The table below lists the minimum direct gaps of 13 crystals that contain magnesium, as calculated with WC in Elk 10.4.9. Prior to these calculations, the crystal structures had been relaxed with PBEsol. The mean atomic mass listed in the table is not a result of the calculations but follows directly from the chemical formula. Calculations of this type do not indicate whether each of these crystals can be synthesised. Some are known only on paper.

| crystal | structure | minimum direct gap (eV) | mean atomic mass (u) |
|---|---|---|---|
| CaMg2Bi2 | P-3m1 | 0.5 | 101 |
| MgCdTe2 | P3m1 | 1.3 | 98 |
| MgZnCdTe3 | P3m1 | 0.9 | 97 |
| MgCdSe2 | P-4m2 | 1.4 | 74 |
| MgZnCdSe3 | P3m1 | 0.9 | 73 |
| LiMgSb | half-Heusler | 1.7 | 51 |
| MgZnTl2H6 | Fm-3m | 0.8 | 50 |
| MgZnCdS3 | P3m1 | 1.6 | 50 |
| MgZnO2 | P4/mmm | 2.8 | 30 |
| MgZnO2 | P-6m2 | 1.9 | 30 |
| MgZnO2 | P3m1 | 1.7 | 30 |
| MgO | wurtzite | 3.4 | 20 |
| LiMgN | half-Heusler | 2.4 | 15 |

The largest minimum direct gap in the table belongs to MgO (3.4 eV), the smallest to CaMg2Bi2 (0.5 eV). On the whole, minimum direct gap and mean atomic mass move in opposite directions across the table, although individual crystals depart from this. The comparison of MgCdSe2 with MgZnTl2H6 runs against this tendency. Although the minimum direct gap of MgCdSe2 is larger, at 1.4 eV compared with 0.8 eV, its mean atomic mass of 74 u is higher than the 50 u of MgZnTl2H6.